Films with (110) faces, calculated work function and density of states near the Fermi level

The table lists the work function and density of states near the Fermi level of 10 films with (110) faces, calculated with LDA in SIESTA 5.4.2. The geometries used here come from a relaxation with PBE.

| crystal | crystal structure | film | work function (eV) | DOS within 0.2 eV of the Fermi level (states/eV per atom) |
|---|---|---|---|---|
| Al3NiAg2(110) | P4/mmm | 8.4 Å | 4.628 | 0.4 |
| Ti2Pd(110) | I4/mmm | 4.4 Å | 4.116 | 1.8 |
| Al2CoRu(110) | Heusler | 4.2 Å | 4.840 | 1.7 |
| NiCuAgSn(110) | F-43m | 8.9 Å | 4.546 | 0.5 |
| NbN(110) | zinc blende | 10.1 Å | 4.437 | 0.6 |
| AlRh(110) | CsCl type | 10.6 Å | 4.909 | 0.4 |
| CoRh(110) | P4/mmm | 5.6 Å | 4.938 | 1.8 |
| Ta2VC3(110) | I4/mmm | 8.8 Å | 4.004 | 0.5 |
| HfTi3(110) | P4/mmm | 8.5 Å | 3.507 | 1.6 |
| Mo(110) | bcc | 15.7 Å | 4.460 | 0.8 |

The density of states near the Fermi level does not follow the work function in any clear way. The largest work function belongs to CoRh(110), at 4.938 eV. The smallest belongs to HfTi3(110), at 3.507 eV. The 3 crystals that contain aluminium have a mean work function of 4.792 eV, the others one of 4.287 eV.